Using VASP with rev-vdW-DF2, the density of states near the Fermi level and defect formation energy of 9 sulfur vacancies in crystals that contain sulfur were calculated, and they are listed in the following table.

```
crystal	crystal structure	defect	DOS within 0.4 eV of the Fermi level (states/eV per atom)	defect formation energy (eV)
ReWMo2S8	Pmm2	S vacancy (next to 1 Mo and 2 W), cell of 23 atoms	0.36	3.31
TaWMo2S8	P3m1	S vacancy (site 2 of 8), cell of 35 atoms	0.22	3.16
Hf2Te2SeS	P3m1	S vacancy, cell of 23 atoms	0.37	4.59
ZrHfTe2S2	Pm	S vacancy (next to 2 Hf and 1 Zr), cell of 23 atoms	0.43	4.12
Sn2TeSe2S	Pm	S vacancy, cell of 23 atoms	0.35	1.24
Hf2TeSeS2	Pm	S vacancy (site 1 of 2), cell of 23 atoms	0.38	4.11
TaWS4	P-6m2	S vacancy (next to 3 W), cell of 23 atoms	0.42	3.73
Pt2Se3S	P3m1	S vacancy, cell of 23 atoms	0.33	1.96
Mo3SnS8	P-6m2	S vacancy (site 1 of 4), cell of 35 atoms	0.18	3.48
```

- The defect formation energy of the S vacancy in Hf2Te2SeS, 4.59 eV, is the highest value in the table, and that of the S vacancy in Sn2TeSe2S, 1.24 eV, is the lowest.
- As a tendency, the defect formation energy increases with the density of states near the Fermi level, so crystals with a higher density of states near the Fermi level mostly show a higher defect formation energy.
- Compared with the S vacancy in Mo3SnS8, the S vacancy in Sn2TeSe2S has a higher density of states near the Fermi level (0.35 states/eV per atom against 0.18 states/eV per atom) but a lower defect formation energy (1.24 eV against 3.48 eV), which runs against the trend.
- Another exception is found for the S vacancy in TaWS4. With 0.42 states/eV per atom, its density of states near the Fermi level is higher than the 0.37 states/eV per atom of the S vacancy in Hf2Te2SeS, but its defect formation energy (3.73 eV) is lower than that of the S vacancy in Hf2Te2SeS (4.59 eV).
- Grouping the crystals shows that the 3 which contain hafnium reach a mean defect formation energy of 4.27 eV, against 2.81 eV for the others.